**A survey of transverse speed of sound and estimated Vickers hardness in crystals of two elements**

The table below lists the calculated transverse speed of sound and estimated Vickers hardness of 8 crystals of two elements, obtained with PBEsol+D3 in SIESTA.

\begin{tabular}{lrrr}
\hline
crystal & structure & transverse speed of sound (km/s) & estimated Vickers hardness (GPa) \\
\hline
InSb & zinc blende & 1.9 & 3.10 \\
InAs & zinc blende & 2.1 & 3.84 \\
GaSb & zinc blende & 2.4 & 4.63 \\
GaAs & zinc blende & 2.8 & 6.46 \\
AlP & zinc blende & 4.4 & 6.81 \\
GaN & zinc blende & 4.0 & 15.14 \\
AlN & wurtzite & 6.0 & 17.88 \\
BP & zinc blende & 7.3 & 24.06 \\
\hline
\end{tabular}

At one end of the range sits BP, with a transverse speed of sound of 7.3 km/s. At the other end is InSb, with 1.9 km/s. Looking down the table, the crystals with a higher estimated Vickers hardness mostly show a higher transverse speed of sound as well. Still, there are departures from the trend, such as GaN and AlP. Here GaN has the higher estimated Vickers hardness, at 15.14 GPa against 6.81 GPa, while its transverse speed of sound is lower, at 4.0 km/s against 4.4 km/s.